Crystals that contain silver compared by formation energy, density of states at the Fermi level and Fermi velocity

The following table gives calculated formation energy, density of states at the Fermi level and Fermi velocity for 7 crystals that contain silver. The calculations used PBEsol and were carried out in Quantum ESPRESSO 7.5.

```
crystal           formation energy (eV/atom)  DOS at the Fermi level (states/eV per atom)  mean Fermi velocity (×10⁵ m/s)
MnInAgPd (F-43m)                     −0.1273                                         0.47                            6.71
AgHg2N (P4/mmm)                       0.8384                                         0.38                            6.54
InAgPdRe (F-43m)                      0.5151                                         0.62                            4.11
AgInTe2 (R3m)                        −0.1572                                         0.19                            3.88
InAgSe2 (P3m1)                       −0.2940                                         0.21                            2.89
Na2AgN (P4/mmm)                       0.2047                                         0.27                            2.38
InAgS2 (P3m1)                        −0.3473                                         0.21                            2.19
```

The highest density of states at the Fermi level in the table belongs to InAgPdRe, and the lowest density of states at the Fermi level belongs to AgInTe2. In most rows, a higher density of states at the Fermi level is paired with a higher formation energy. Treat this as a tendency, not a rule. InAgS2 and AgInTe2 go against this tendency. The density of states at the Fermi level of InAgS2 (0.21 states/eV per atom) is higher than that of AgInTe2 (0.19 states/eV per atom), yet its formation energy (−0.3473 eV/atom) is lower than the formation energy of AgInTe2 (−0.1572 eV/atom).